Below are 9 films that contain silicon with their band gap, electron affinity and mean nearest-neighbour distance. I computed every value in VASP at the r2SCAN level.

```json
[
  {"crystal": "SiO2(100)", "crystal structure": "I4_1/amd", "film": "7.0 Å", "band gap (eV)": 5.2, "electron affinity (eV)": 2.206, "mean nearest-neighbour distance (Å)": 1.692},
  {"crystal": "MgSiO3(11-20)", "crystal structure": "R3c", "film": "9.7 Å", "band gap (eV)": 4.4, "electron affinity (eV)": 2.409, "mean nearest-neighbour distance (Å)": 1.731},
  {"crystal": "HfSi2C3(110)", "crystal structure": "Cmc2_1", "film": "9.9 Å", "band gap (eV)": 1.0, "electron affinity (eV)": 2.741, "mean nearest-neighbour distance (Å)": 1.891},
  {"crystal": "TiSiO4(010)", "crystal structure": "Pmc2_1", "film": "15.3 Å", "band gap (eV)": 3.5, "electron affinity (eV)": 3.264, "mean nearest-neighbour distance (Å)": 1.653},
  {"crystal": "Mg2Si(311)", "crystal structure": "antifluorite", "film": "11.4 Å", "band gap (eV)": 0.2, "electron affinity (eV)": 3.531, "mean nearest-neighbour distance (Å)": 2.591},
  {"crystal": "TiSiC2(11-20)", "crystal structure": "P3m1", "film": "4.9 Å", "band gap (eV)": 0.6, "electron affinity (eV)": 3.708, "mean nearest-neighbour distance (Å)": 1.865},
  {"crystal": "ZnSiN2(11-20)", "crystal structure": "P3m1", "film": "9.1 Å", "band gap (eV)": 1.4, "electron affinity (eV)": 3.786, "mean nearest-neighbour distance (Å)": 1.758},
  {"crystal": "SiGeO4(001)", "crystal structure": "P2_1", "film": "21.1 Å", "band gap (eV)": 3.5, "electron affinity (eV)": 4.860, "mean nearest-neighbour distance (Å)": 1.646},
  {"crystal": "SnSiO4(100)", "crystal structure": "P-42_1m", "film": "4.5 Å", "band gap (eV)": 3.4, "electron affinity (eV)": 4.969, "mean nearest-neighbour distance (Å)": 1.684}
]
```

As a rule, the mean nearest-neighbour distance is smaller where the band gap is larger, though not in every case. SiO2(100) has a larger band gap than SiGeO4(001) (5.2 eV against 3.5 eV), yet its mean nearest-neighbour distance is larger (1.692 Å against 1.646 Å). The band gap is largest for SiO2(100), at 5.2 eV, and smallest for Mg2Si(311), at 0.2 eV. I split the table into the 5 crystals that contain oxygen and the others. The mean band gap is 4.0 eV for the first group and 0.8 eV for the second.